Minimum direct gap and electron affinity for a set of films with (110) faces that contain tellurium

The values in the table below are the minimum direct gap and electron affinity of 6 films with (110) faces that contain tellurium, calculated with HSEsol using VASP. Before these calculations, the structures were relaxed with PBEsol.

| crystal | crystal structure | film | minimum direct gap (eV) | electron affinity (eV) |
|---|---|---|---|---|
| InTe(110) | C2/m | 8.3 Å | 1.317 | 4.730 |
| HgTe(110) | zinc blende | 6.9 Å | 1.377 | 3.970 |
| Hg2TeSe(110) | Pmc2_1 | 3.9 Å | 1.562 | 4.079 |
| SrTe(110) | rock salt | 7.0 Å | 1.656 | 2.613 |
| BaTe(110) | rock salt | 14.7 Å | 2.042 | 2.527 |
| Zn5Te2S3(110) | – | 10 Å, Te at the surface | 2.175 | 3.162 |

The largest electron affinity belongs to InTe(110) and the smallest electron affinity belongs to BaTe(110), with values of 4.730 eV and 2.527 eV. The electron affinity and the minimum direct gap broadly run against each other here, so that a larger electron affinity usually comes with a smaller minimum direct gap. Not every pair fits, though. Hg2TeSe(110) has an electron affinity of 4.079 eV and HgTe(110) one of 3.970 eV, so Hg2TeSe(110) is the one with the larger electron affinity, and still its minimum direct gap of 1.562 eV is larger than the 1.377 eV of HgTe(110).